## Values of band gap and mean nearest-neighbour distance for crystals of space group R3m that contain silicon

The 13 crystals of space group R3m that contain silicon below are listed with their band gap and mean nearest-neighbour distance, computed by PBE in the unnamed plane-wave code. Mean atomic masses are derived from the formulas, not from the calculations.

```
crystal     band gap (eV)  mean nearest-neighbour distance (Å)  mean atomic mass (u)
Si6GeC7             1.705                               1.9015                  23.2
HfSi4C5             1.046                               1.9253                  35.1
TiSi4C5             0.956                               1.9120                  22.0
ZrSi6C7             0.888                               1.9192                  24.6
Si6SnC7             0.814                               1.9060                  26.5
Si3Ge               0.546                               2.3842                  39.2
Si9Ge5              0.412                               2.3914                  44.0
Si6PbC7             0.159                               1.9095                  32.8
NiPtRu2Si8          0.000                               2.4083                  56.7
HgSiSnO             0.000                               2.2476                  90.8
TiTaSiC             0.000                               2.2903                  67.2
CuPdSi2Ge2          0.000                               2.5064                  61.9
NiIrRu2Si8          0.000                               2.4124                  56.5
```

Values of band gap along a group: Si6GeC7 1.705 eV, Si6SnC7 0.814 eV, Si6PbC7 0.159 eV. Each step down the group reduces the band gap. The table shows a broad inverse relation between mean atomic mass and band gap: a higher mean atomic mass usually accompanies a smaller band gap. An exception is HfSi4C5: its mean atomic mass is higher than that of ZrSi6C7 (35.1 u against 24.6 u), yet its band gap is larger (1.046 eV against 0.888 eV). For the 7 members that contain carbon, the mean band gap is 0.795 eV. For all other members it is 0.160 eV.